**Crystals that contain tin: elastic constant C12 and elastic constant C11**

The table below lists the elastic constant C12 and elastic constant C11 of 12 crystals that contain tin. I calculated all values with PBEsol in the unnamed code.

```
crystal,structure,C12 (GPa),C11 (GPa)
Ru4Si3Sn,R3,154.68,347.7
Pd5Sn,R32,167.06,271.3
Si2SnC,P31m,65.72,211.3
Ni3Sn2P2,R-3m,95.43,167.6
CoCuSn2,P-3m1,97.14,161.2
NiAgSn,I4/mmm,125.03,152.4
HfAgSn,P-62m,91.01,151.5
Ge2Sn3C,P3m1,43.03,106.2
Sn2PbSe2S,P3m1,28.92,97.3
Cs2Sn2O3,R-3m,21.18,79.6
CaSnO2,P4mm,73.50,75.9
SnO2,P3_221,12.85,13.4
```

If I sort the table by elastic constant C11, Ru4Si3Sn comes out on top at 347.7 GPa and SnO2 at the bottom at 13.4 GPa. I see a general tendency for the elastic constant C12 to be higher when the elastic constant C11 is higher. It is a tendency, not a law. The rule does not hold for Si2SnC compared with NiAgSn. Its elastic constant C11 is higher (211.3 GPa versus 152.4 GPa), but its elastic constant C12 is lower (65.72 GPa versus 125.03 GPa). Averaging the elastic constant C11 gives 56.3 GPa for the 3 crystals that contain oxygen and 185.2 GPa for all the others.